For this exercise I calculated the elastic constant C12 and elastic constant C13 of 14 crystals of space group P4/mmm with PET-OMAD-S, running UPET 0.3.1, and collected the results in the table below.

```json
[
  {"crystal": "TaVC2", "C12 (GPa)": 244.6, "C13 (GPa)": 129},
  {"crystal": "Zr2CN", "C12 (GPa)": 170.5, "C13 (GPa)": 95},
  {"crystal": "In2Pt8Bi", "C12 (GPa)": 157.9, "C13 (GPa)": 153},
  {"crystal": "TiNbAl2Ru4", "C12 (GPa)": 149.0, "C13 (GPa)": 133},
  {"crystal": "HgPtTeSe", "C12 (GPa)": 115.1, "C13 (GPa)": 55},
  {"crystal": "InAg6Au", "C12 (GPa)": 94.8, "C13 (GPa)": 96},
  {"crystal": "Zr4AgAu", "C12 (GPa)": 71.8, "C13 (GPa)": 108},
  {"crystal": "MgPd", "C12 (GPa)": 69.3, "C13 (GPa)": 91},
  {"crystal": "Mg3ZnO4", "C12 (GPa)": 61.6, "C13 (GPa)": 115},
  {"crystal": "Sc2AlGaN4", "C12 (GPa)": 58.0, "C13 (GPa)": 133},
  {"crystal": "LaAgPb5", "C12 (GPa)": 42.4, "C13 (GPa)": 42},
  {"crystal": "LiAs", "C12 (GPa)": 33.5, "C13 (GPa)": 30},
  {"crystal": "LiSb", "C12 (GPa)": 11.1, "C13 (GPa)": 19},
  {"crystal": "MoTeO6", "C12 (GPa)": 1.1, "C13 (GPa)": -7}
]
```

No crystal in the table has an elastic constant C13 above that of In2Pt8Bi (153 GPa) or below that of MoTeO6 (−7 GPa). On the whole, elastic constant C12 rises with elastic constant C13 in this table, though not in every case. Not every pair fits. The elastic constant C12 of Sc2AlGaN4 is lower than that of Zr2CN (58.0 GPa against 170.5 GPa), although the elastic constant C13 of Sc2AlGaN4 is higher (133 GPa against 95 GPa).